### Table of maximum atomic spin moments for crystals that contain platinum

For 17 crystals that contain platinum, the maximum atomic spin moments were calculated with PBEsol, using SIESTA. The table collects the results. The mean atomic mass is not a calculated result. It follows directly from the formula.

```
crystal        structure  mean atomic mass (u)  max. spin moment of an atom (μB)
Co3Pt3Mo2           Pmmm                119.24                              0.59
NiPdPt              P3m1                120.06                              0.84
Co3Pt2Si3Ge2        P3m1                 79.65                              1.19
Co3Pt         Cu3Au type                 92.97                              1.71
Co2NiPt3            Cmmm                126.97                              1.87
CoNiPt2             Cmmm                126.95                              1.88
CoNiPdPt              Pm                104.78                              1.92
Fe2Co3Ni2Pt         Fmm2                 75.12                              2.60
FeCoPt              Imm2                103.29                              2.72
Fe3Co4Pt          P4/mmm                 74.79                              2.75
Fe3Pt2            I4/mmm                111.54                              2.76
Fe5Co2NiPt2       P4/mmm                 84.59                              2.76
Fe2Pt          CdI2 type                102.26                              2.78
FeNiPt              P3m1                103.21                              2.79
CrFeAuPt            Pmm2                124.97                              2.87
FePt           CsCl type                125.46                              3.08
Mn5Ni4Pt          P4/mmm                 70.45                              3.60
```

In this table, the mean atomic mass and the maximum atomic spin moment show no clear relation. The 9 crystals that contain iron have a mean maximum atomic spin moment of 2.79 μB, the others one of 1.70 μB. The largest maximum atomic spin moment belongs to Mn5Ni4Pt (3.60 μB), the smallest maximum atomic spin moment to Co3Pt3Mo2 (0.59 μB). With almost equal mean atomic masses (126.97 u and 125.46 u), Co2NiPt3 and FePt still differ clearly in maximum atomic spin moment, at 1.87 μB and 3.08 μB.